## Results for band gaps of crystals of three elements

The table lists the band gaps of 11 crystals of three elements, as calculated with PBE0 in VASP. Prior to these calculations, all structures were relaxed with PBE. The values of mean atomic mass were obtained from the formula, not from the calculations.

| crystal | structure | band gap (eV) | mean atomic mass (u) |
|---|---|---|---|
| B4PN3 | P-43m | 3.6 | 14.5 |
| PbTiO3 | I4/m | 4.4 | 60.6 |
| AlBP2 | Cm | 2.7 | 24.9 |
| LiNbO3 | R-3 | 6.1 | 29.6 |
| Zn4HgS5 | I-4m2 | 2.9 | 62.2 |
| ZrSiO4 | Pmc2_1 | 6.9 | 30.6 |
| Hf3SiO8 | R-3 | 5.5 | 57.6 |
| CaTiO3 | cubic perovskite | 4.1 | 27.2 |
| LiFeF4 | I4_1/amd | 5.1 | 23.1 |
| ZnSiN2 | R3m | 2.6 | 30.4 |
| LiMnO2 | Pmmn | 4.1 | 23.5 |

For ZrSiO4 a band gap of 6.9 eV was obtained, the largest in the set, and for ZnSiN2 one of 2.6 eV, the smallest. The values show no evident connection between the band gap and the mean atomic mass. For the 6 entries that contain oxygen, the mean band gap comes to 5.2 eV. The other entries give a mean of 3.4 eV.